# Results for films with (010) faces that contain phosphorus: ionisation energy, band gap and electron affinity

The table lists ionisation energy, band gap and electron affinity for 9 films with (010) faces that contain phosphorus. We compute all values with HSE06 in VASP 6.6.1. We take structures that were relaxed beforehand with PBEsol, not with the method of these calculations.

```
crystal          crystal structure    film  ionisation energy (eV)  band gap (eV)  electron affinity (eV)
AlGa2In2P5(010)               Imm2   4.0 Å                    5.83           2.49                    3.34
Al4AsP3(010)                    Cm   3.9 Å                    6.42           2.90                    3.52
In3SbAsP(010)                   Cm   8.7 Å                    5.27           1.68                    3.59
In3SbP2(010)                  Imm2  12.9 Å                    4.95           1.15                    3.81
AlGa2AsP2(010)                  Cm   7.8 Å                    5.82           1.91                    3.91
Al3GaSb3P(010)                  Cm   8.5 Å                    5.36           1.38                    3.98
Ga2InSb2P(010)                Imm2   8.6 Å                    4.79           0.80                    3.99
Al6Sb3As2P(010)                 Cm  18.7 Å                    5.23           1.06                    4.17
Al6As5P(010)                    Cm   6.0 Å                    5.89           0.95                    4.94
```

The table shows the electron affinity mostly running against the band gap: larger band gap, smaller electron affinity. Al4AsP3(010) and AlGa2In2P5(010) do not fit the tendency. With the larger band gap (2.90 eV against 2.49 eV), Al4AsP3(010) still has the larger electron affinity (3.52 eV against 3.34 eV).